Films that contain selenium, with density of states near the Fermi level and mean nearest-neighbour distance

Below are 6 films that contain selenium, each with its density of states near the Fermi level and mean nearest-neighbour distance as calculated with LDA in CP2K.

\begin{tabular}{lrrrr}
\hline
crystal & crystal structure & film & DOS within 0.2 eV of the Fermi level (states/eV per atom) & mean nearest-neighbour distance (Å) \\
\hline
GeSb2Te2Se2(10-11) & R-3m & 3.5 Å & 0.459 & 2.7356 \\
MnSe(001) & rock salt & 12.8 Å & 0.595 & 2.5688 \\
Ti3SeO5(100) & – & 14 Å, Se at the surface & 0.303 & 1.9610 \\
CuSe2(001) & Pa-3 & 6.0 Å & 0.832 & 2.4101 \\
NiTeSe(11-20) & P3m1 & 3.7 Å & 0.451 & 2.3277 \\
Cu2GeSe3(010) & Imm2 & 11.7 Å & 0.118 & 2.3213 \\
\hline
\end{tabular}

The mean nearest-neighbour distance ranges from 1.9610 Å for Ti3SeO5(100) up to 2.7356 Å for GeSb2Te2Se2(10-11). Crystals with a higher density of states near the Fermi level mostly have a larger mean nearest-neighbour distance too. Compare CuSe2(001) and GeSb2Te2Se2(10-11). The density of states near the Fermi level of CuSe2(001) is higher, 0.832 states/eV per atom against 0.459 states/eV per atom, but its mean nearest-neighbour distance is smaller: 2.4101 Å against 2.7356 Å.